**Computed electron affinity, minimum direct gap, mean nearest-neighbour distance and surface energy of films that contain oxygen**

The table below lists the electron affinity, minimum direct gap, mean nearest-neighbour distance and surface energy of 11 films that contain oxygen. All values were calculated with r2SCAN in VASP 6.6.1.

```
crystal         crystal structure    film  electron affinity (eV)  minimum direct gap (eV)  mean nearest-neighbour distance (Å)  surface energy (J/m²)
Ba2PdO3(001)                 Immm  19.8 Å                    2.10                      0.7                               2.2603                   0.50
Y2O3(010)                    Pccn  12.1 Å                    1.55                      2.8                               2.1278                   0.66
Ba2TaBiO6(010)               C2/m   6.1 Å                    2.08                      3.4                               2.1048                   0.55
ScInO3(11-20)                 R3m   5.1 Å                    3.78                      2.6                               2.0000                   1.36
LiScO2(001)              P4_12_12   4.9 Å                    1.36                      3.7                               1.9005                   1.35
ScAlO3(11-20)                 R3c   5.1 Å                    2.59                      4.1                               1.8827                   1.61
GeSnO4(100)                 I-4m2   3.9 Å                    5.13                      2.9                               1.8600                   0.88
BiVO4(001)                 I4_1/a   8.7 Å                    5.24                      2.3                               1.8298                   0.52
SiGeO4(001)                P2_1/c   9.4 Å                    4.14                      3.3                               1.7233                   1.91
MgSiO3(001)                  C2/c   7.4 Å                    2.35                      4.0                               1.6877                   1.42
SiO2(110)                  C222_1   8.8 Å                    3.96                      3.4                               1.5906                   1.72
```

The highest surface energy in the table belongs to SiGeO4(001) (1.91 J/m²). The lowest surface energy belongs to Ba2PdO3(001) (0.50 J/m²). As a rule, crystals with a higher surface energy have a smaller mean nearest-neighbour distance, though the tendency is not strict.

One exception is ScInO3(11-20). Its surface energy is higher than that of BiVO4(001) (1.36 J/m² against 0.52 J/m²), yet its mean nearest-neighbour distance is larger (2.0000 Å against 1.8298 Å). Averaged over the 3 crystals that contain silicon, the surface energy is 1.68 J/m², compared with 0.93 J/m² for the rest.